For 19 crystals of space group R3m, the estimated Vickers hardness, Poisson's ratio and formation energy were calculated with MACE-MPA-0 using MACE, and the results are given below.

```
crystal	estimated Vickers hardness (GPa)	Poisson's ratio	formation energy (eV/atom)
AlIn4Sb2As3	3.0	0.317	-0.1923
Al3In2Sb2As3	3.4	0.315	-0.2470
AlGa2InSb4	3.5	0.291	-0.1411
GaInAs2	3.5	0.312	-0.2688
Al3InSb3As	3.6	0.299	-0.1948
In2AsP	3.6	0.324	-0.2337
AlInAs2	3.8	0.322	-0.3338
In5AsP4	4.0	0.321	-0.2311
In5P3N2	4.6	0.327	0.0186
Ga4SbAsP2	5.0	0.279	-0.2984
Ga3InSbP3	5.0	0.285	-0.2615
Si3GeSn	5.1	0.300	0.1068
GaAlAs2	5.2	0.300	-0.4207
Si9Sn	6.0	0.286	0.0643
Ga2AsP	6.1	0.271	-0.3861
Si5Ge9	6.5	0.261	0.0198
Al2PN	8.0	0.297	-0.7809
Si6GeSnC6	12.4	0.279	0.0939
Si7GeSnC7	12.5	0.275	0.1790
```

The highest Poisson's ratio in the table belongs to In5P3N2, at 0.327, and the lowest to Si5Ge9, at 0.261. Across the table, the estimated Vickers hardness tends to be lower in crystals whose Poisson's ratio is higher. In5P3N2 and AlGa2InSb4 go against this tendency. The Poisson's ratio of In5P3N2 is higher (0.327 against 0.291), yet its estimated Vickers hardness is higher: 4.6 GPa against 3.5 GPa. Al3InSb3As and Al2PN show that a similar Poisson's ratio need not mean a similar estimated Vickers hardness. The Poisson's ratios are 0.299 and 0.297, the estimated Vickers hardnesses 3.6 GPa and 8.0 GPa. Calculations of this kind do not show whether all of these crystals can be made. Some exist only on paper.